For 8 crystals of three elements, the density, Young's modulus and transverse speed of sound were calculated with rigid-ion Morse. The program used was LAMMPS. The table below shows the results.

| crystal | structure | density (g/cm³) | Young's modulus (GPa) | transverse speed of sound (km/s) |
|---|---|---|---|---|
| ZrGeO4 | P2/c | 5.2 | 162.86 | 3.395 |
| SnSiO4 | F-43m | 2.6 | 64.89 | 3.004 |
| CaZn2O3 | I4/mmm | 5.5 | 130.90 | 2.970 |
| ZrTi3O8 | Cmmm | 4.5 | 328.35 | 5.340 |
| TiGeO4 | F-43m | 2.3 | 78.68 | 3.515 |
| MgZr2O5 | Cmcm | 4.3 | 180.49 | 3.993 |
| Al2GeO5 | Pnma | 4.0 | 200.70 | 4.384 |
| ZnNiO2 | Cm | 5.5 | 99.11 | 2.546 |

ZrTi3O8 has the highest transverse speed of sound, 5.340 km/s. ZnNiO2 has the lowest, 2.546 km/s. Crystals with a higher Young's modulus mostly have a higher transverse speed of sound as well. This is a tendency, not a strict rule. Compare CaZn2O3 and TiGeO4. CaZn2O3 has the higher Young's modulus, 130.90 GPa against 78.68 GPa. Its transverse speed of sound, however, is lower: 2.970 km/s against 3.515 km/s. Split the table in two groups. The 3 crystals that contain zirconium have a mean transverse speed of sound of 4.243 km/s, and all others have a mean of 3.284 km/s.